# On the electron affinity, ionisation energy, surface energy and band gap of films with (010) faces that contain oxygen

The following table gives the electron affinity, ionisation energy, surface energy and band gap of 7 films with (010) faces that contain oxygen. Every value in it was calculated with PBEsol in Quantum ESPRESSO.

| crystal | crystal structure | film | electron affinity (eV) | ionisation energy (eV) | surface energy (J/m²) | band gap (eV) |
|---|---|---|---|---|---|---|
| GaAuO3(010) | Cc | 12.5 Å | 4.968 | 6.33 | 0.645 | 1.362 |
| MgZnO2(010) | Cm | 6.5 Å | 3.587 | 5.73 | 1.238 | 2.138 |
| TiO2(010) | P2_1/c | 4.9 Å | 3.820 | 6.69 | 1.751 | 2.874 |
| LiBO2(010) | P2_1/c | 4.4 Å | 2.091 | 7.46 | 1.142 | 5.372 |
| MgZn2O3(010) | Imm2 | 4.8 Å | 4.016 | 5.93 | 1.093 | 1.918 |
| KIO3(010) | P2_1/m | 12.7 Å | 2.712 | 6.19 | 0.156 | 3.478 |
| Na3In2CoO6(010) | C2/m | 4.7 Å | 3.163 | 3.46 | 1.317 | 0.294 |

As a rough rule, the larger the band gap, the higher the ionisation energy, with some exceptions. Compare MgZnO2(010) and GaAuO3(010). The band gap is 2.138 eV for MgZnO2(010) and 1.362 eV for GaAuO3(010), the ionisation energy 5.73 eV and 6.33 eV. Here the crystal with the larger band gap has the lower ionisation energy, contrary to the trend. If we sort the table by ionisation energy, Na3In2CoO6(010) comes at one end with 3.46 eV and LiBO2(010) at the other with 7.46 eV.